### Density of states near the Fermi level, volume per atom and Fermi velocity of crystals of the CsCl type

The density of states near the Fermi level, volume per atom and Fermi velocity given below were computed for 10 crystals of the CsCl type at the r2SCAN+SOC level, with VASP 6.6.1 used for all runs.

| crystal | DOS within 0.2 eV of the Fermi level (states/eV per atom) | volume per atom (Å³) | mean Fermi velocity (×10⁵ m/s) |
|---|---|---|---|
| AlRh | 0.263 | 13.210 | 5.85 |
| ScAg | 0.708 | 19.945 | 5.18 |
| MgSc | 1.060 | 23.288 | 3.77 |
| ScRu | 0.847 | 16.413 | 5.50 |
| PbTe | 0.646 | 31.533 | 5.15 |
| YRh | 0.495 | 19.976 | 5.13 |
| PtRu | 1.482 | 14.781 | 3.57 |
| InRh | 0.594 | 16.536 | 4.12 |
| AgRu | 1.508 | 15.318 | 3.50 |
| GaRh | 0.395 | 13.575 | 4.90 |

- Of all entries, PbTe has the largest volume per atom, at 31.533 Å³, while AlRh has the smallest volume per atom, at 13.210 Å³.
- No clear relation between density of states near the Fermi level and volume per atom is seen in this table.
- A steady increase in volume per atom is seen when one element is replaced by the next one down its group: AlRh 13.210 Å³, GaRh 13.575 Å³, InRh 16.536 Å³.